The following table gives calculated formation energy and minimum direct gap for 14 crystals that contain oxygen. The calculations used PBE and were carried out with GPAW.

```
crystal	formation energy (eV/atom)	minimum direct gap (eV)
Y3AlO6 (R3)	-3.325	4.70
ZrSiO4 (Fmmm)	-2.924	4.18
ZrO2 (Pca2_1)	-3.431	3.96
YAsO4 (I4_1/amd)	-2.349	3.64
NbInO4 (P2/c)	-2.250	3.28
LaAl2BiO6 (P4/mmm)	-2.603	3.12
RbSrLaTeO6 (F-43m)	-2.195	3.10
Zr2HfSnO8 (Amm2)	-2.928	2.84
BaSc2HfO6 (R32)	-3.142	2.78
Al3InO6 (Cm)	-2.463	2.60
ZnHgC2O6 (R-3)	-1.201	2.50
MgMoPb2O6 (C2/m)	-1.783	1.87
Na5Ag3O4 (I4/mmm)	-0.824	0.45
Sc2TiPbO6 (P4/mmm)	-2.144	0.33
```

Across the table, the formation energy mostly falls as the minimum direct gap rises, though not in every case. One case that departs from this is YAsO4, whose minimum direct gap of 3.64 eV exceeds the 2.78 eV of BaSc2HfO6, while its formation energy of −2.349 eV/atom is higher than the −3.142 eV/atom of BaSc2HfO6. Within the table, the formation energy is highest for Na5Ag3O4, at −0.824 eV/atom, and lowest for ZrO2, at −3.431 eV/atom. Separating the 3 crystals that contain zirconium from the others gives mean values of the formation energy of −3.094 eV/atom and −2.207 eV/atom, respectively.